Below are the mean nearest-neighbour distance, density and band gap of 14 crystals that contain hydrogen. The calculations used PBE+D3(BJ) as implemented in VASP. Unlike the other columns, the mean atomic mass is fixed by the formula alone.

| crystal | mean nearest-neighbour distance (Å) | density (g/cm³) | band gap (eV) | mean atomic mass (u) |
|---|---|---|---|---|
| CuBiH4O4 (P2/m) | 1.228 | 5.6 | 0.000 | 34.06 |
| AsHSe3 (R-3) | 2.159 | 5.8 | 0.000 | 62.57 |
| Li2TeH2O (Pm) | 1.572 | 3.5 | 0.301 | 26.58 |
| TiH2Br2 (Cmmm) | 2.051 | 3.2 | 0.382 | 41.94 |
| SrCaH4 (P4/nmm) | 2.404 | 2.5 | 0.420 | 21.96 |
| Rb5PH2 (P4/mmm) | 2.915 | 2.6 | 0.428 | 57.54 |
| BaCaH4 (P-6m2) | 2.465 | 3.6 | 0.556 | 30.24 |
| HfSb2H2O6 (P-3m1) | 1.831 | 5.1 | 2.764 | 47.27 |
| HC (P-3m1) | 1.109 | 1.7 | 3.752 | 6.51 |
| LiLuH2F2 (R3m) | 2.155 | 5.3 | 3.969 | 36.99 |
| MgH2O2 (P-3m1) | 1.196 | 2.5 | 4.526 | 11.66 |
| ScH3O3 (P2_1/c) | 1.150 | 2.5 | 4.906 | 13.71 |
| LiPH2O2 (C2/m) | 1.536 | 1.7 | 5.204 | 11.99 |
| Li2H2SO5 (P2_1) | 1.421 | 2.1 | 5.904 | 12.80 |

The mean atomic mass and the mean nearest-neighbour distance tend to rise together: a higher mean atomic mass usually comes with a larger mean nearest-neighbour distance. The tendency does not hold for HfSb2H2O6 and SrCaH4. Although HfSb2H2O6 has a higher mean atomic mass (47.27 u against 21.96 u), its mean nearest-neighbour distance of 1.831 Å is smaller than the 2.404 Å of SrCaH4. TiH2Br2 is another exception: it has the higher mean atomic mass (41.94 u against 30.24 u for BaCaH4), yet its mean nearest-neighbour distance is smaller (2.051 Å against 2.465 Å). The mean nearest-neighbour distance is largest for Rb5PH2, at 2.915 Å, and smallest for HC, at 1.109 Å.